**Data for crystals that contain zinc: shear modulus and volume per atom**

Calculations with PET-OMAD-S in UPET 0.3.1 were performed for 15 crystals that contain zinc, and the resulting shear modulus and volume per atom are collected in the table below. It should be noted that the mean atomic mass is taken from the formula rather than from the calculations.

| crystal | structure | shear modulus (GPa) | volume per atom (Å³) | mean atomic mass (u) |
|---|---|---|---|---|
| La3ZnAg2 | P-3m1 | 7.11 | 26.21 | 116 |
| ZnBeCd4Te4Se2 | P3m1 | 13.17 | 29.18 | 99 |
| NaLaZn2Ag2 | Cm | 16.24 | 21.43 | 85 |
| Zn4HgTe5 | R3m | 19.24 | 29.27 | 110 |
| ZnSn2Pb3Te6 | C2/m | 20.36 | 30.69 | 141 |
| NaZn2 | cubic Laves | 22.43 | 17.84 | 51 |
| ZnSiBiAs | R3m | 22.89 | 25.59 | 94 |
| Zn5CdTe2Se3S | Cm | 23.82 | 24.55 | 80 |
| LiZnH2 | P4/mmm | 23.93 | 8.96 | 19 |
| Zn2TeSe | R3m | 24.42 | 25.16 | 84 |
| SrZnCdAs2 | P3m1 | 28.30 | 23.56 | 83 |
| ZnS | rock salt | 48.95 | 15.80 | 49 |
| Zn2PbN2 | P-3m1 | 50.44 | 13.63 | 73 |
| ZnPdW6 | P4/mmm | 81.09 | 15.14 | 159 |
| MgHf2ZnAl8N12 | Cm | 86.77 | 11.37 | 35 |

The highest shear modulus in the table is found for MgHf2ZnAl8N12 (86.77 GPa), the lowest for La3ZnAg2 (7.11 GPa). For most entries, a higher shear modulus is accompanied by a smaller volume per atom. An exception is found in ZnSiBiAs and NaLaZn2Ag2: ZnSiBiAs has the higher shear modulus of the two (22.89 GPa against 16.24 GPa), yet its volume per atom is larger than that of NaLaZn2Ag2 (25.59 Å³ against 21.43 Å³). Although the shear modulus of Zn5CdTe2Se3S (23.82 GPa) is close to that of LiZnH2 (23.93 GPa), their volume per atom differs clearly: 24.55 Å³ against 8.96 Å³.